## Calculated minimum optical phonon frequency, volume per atom and maximum zone-centre phonon frequency without LO shift for crystals of space group F-43m that contain bismuth

This table covers 9 crystals of space group F-43m that contain bismuth. It shows minimum optical phonon frequency, volume per atom and maximum zone-centre phonon frequency without LO shift. These were computed with PBEsol, using VASP 6.6.1. The mean atomic mass does not depend on the method. It follows from the formula.

```
crystal     mean atomic mass (u)  min. optical phonon at Γ (cm⁻¹)  volume per atom (Å³)  max. phonon at Γ, no LO shift (cm⁻¹)
Ag2HgBi                      156                               51                  21.6                                 77.52
Cu2AuBi                      133                               56                  17.5                                100.32
CuAgPdBi                     122                               95                  17.5                                131.46
Li2HgBi                      106                               62                  22.1                                233.95
Li2AuBi                      105                               81                  18.7                                289.26
SrLiHfBiO6                    58                             -210                  13.8                                830.51
KHfTiBiO6                     57                             -262                  12.6                                860.79
LiHfTiBiO6                    54                             -274                  12.3                                897.14
KCaZrBiO6                     48                             -194                  14.1                                801.53
```

Sort the crystals by maximum zone-centre phonon frequency without LO shift. The volume per atom then mostly falls along the list. So a higher maximum zone-centre phonon frequency without LO shift tends to go with a smaller volume per atom. Li2HgBi and Cu2AuBi are one exception. The maximum zone-centre phonon frequency without LO shift of Li2HgBi is higher (233.95 cm⁻¹ against 100.32 cm⁻¹). But its volume per atom is larger (22.1 Å³ against 17.5 Å³). For the 4 crystals that contain oxygen, the mean volume per atom comes to 13.2 Å³. For all other crystals, it comes to 19.5 Å³. The largest volume per atom in the table belongs to Li2HgBi. The smallest belongs to LiHfTiBiO6. Look for negative values in the phonon table. Each one is an imaginary frequency. Where one appears, the structure is not stable in this form.